Table of gap between filled and empty levels and maximum atomic spin moment for point defects in crystals that contain aluminium

The table below lists gap between filled and empty levels and maximum atomic spin moment for 6 point defects in crystals that contain aluminium. All values were calculated at the TPSS level with VASP. The calculations were performed on structures previously relaxed with PBE.

```
crystal    crystal structure                                               defect  gap between filled and empty levels (eV)  max. spin moment of an atom (μB)
Al2O3                    R-3                                             6.25% Ge                                      0.32                               0.4
ZnAl6SnN8                 Pm            N vacancy (site 4 of 6), cell of 31 atoms                                      0.14                               0.1
Al5GaN6                   Cm           Al vacancy (site 2 of 5), cell of 35 atoms                                      0.27                               0.5
Al2AsP                   R3m  Al vacancy (next to 1 As and 3 P), cell of 27 atoms                                      0.02                               0.3
Al2GaInO6                 R3                           Pb-doped, cell of 40 atoms                                      0.00                               0.2
AlFeBi2O6                 R3                           Pb-doped, cell of 30 atoms                                      0.00                               4.0
```

Sorting the crystals by maximum atomic spin moment gives no systematic ordering of the gap between filled and empty levels.